## Films that contain cobalt: mean nearest-neighbour distance and surface energy

This table lists mean nearest-neighbour distance and surface energy for 8 films that contain cobalt, all calculated with PET-OMat-S in UPET 0.3.1.

```
crystal        crystal structure   film  mean nearest-neighbour distance (Å)  surface energy (J/m²)
AlFe2Co3(110)             P4/mmm  6.1 Å                                2.409                  2.224
CoNiSi(100)                 Pnma  7.4 Å                                2.299                  2.139
Ga3Co(100)              P4_2/mnm  9.4 Å                                2.397                  1.404
CoNi(110)                 P4/mmm  6.9 Å                                2.406                  2.496
CoCu(11-20)              WC type  4.9 Å                                2.368                  1.952
Co3Ir2(001)                 Immm  6.5 Å                                2.470                  2.575
CoAuGe2(100)              Pmn2_1  7.3 Å                                2.377                  0.434
FeCo(010)                   Imma  7.9 Å                                2.415                  2.352
```

Roughly speaking, crystals with a larger mean nearest-neighbour distance tend to have a higher surface energy too. It doesn't hold for Ga3Co(100) compared with CoNiSi(100). Its mean nearest-neighbour distance is larger (2.397 Å against 2.299 Å), yet its surface energy, at 1.404 J/m², is lower than that of CoNiSi(100), at 2.139 J/m².